The table below lists the elastic constant C13 and shear modulus of 11 crystals that contain yttrium. All values were calculated with LDA in CP2K 2026.2.

| crystal | C13 (GPa) | shear modulus (GPa) |
|---|---|---|
| LaYGeI2 (R3m) | 13 | 16.20 |
| KYMgN2 (P-4m2) | 8 | 19.11 |
| Y2Ge2Te5 (P-3m1) | 20 | 22.61 |
| YBiI6 (R3) | 6 | 7.64 |
| YGaN2 (P3m1) | 115 | 39.13 |
| YInN2 (P4/mmm) | 105 | 112.04 |
| LaYS3 (P3m1) | 61 | 20.40 |
| YAlN2 (P-6m2) | 89 | 57.50 |
| YAlN2 (R-3m) | 101 | 103.80 |
| YScP2 (P4/mmm) | 31 | 67.44 |
| YSc2InN4 (I4/mmm) | 128 | 128.64 |

The highest elastic constant C13 belongs to YSc2InN4 (128 GPa), and the lowest to YBiI6 (6 GPa). Crystals with a higher elastic constant C13 mostly have a higher shear modulus as well.

The trend is not followed by YGaN2 and YAlN2 (R-3m). The elastic constant C13 of YGaN2 is higher (115 GPa, against 101 GPa for YAlN2 (R-3m)), while the shear modulus of YGaN2, at 39.13 GPa, is lower than the 103.80 GPa of YAlN2 (R-3m). We can split the table into two groups: 6 crystals that contain nitrogen, with a mean elastic constant C13 of 91 GPa, and the rest, with a mean of 26 GPa.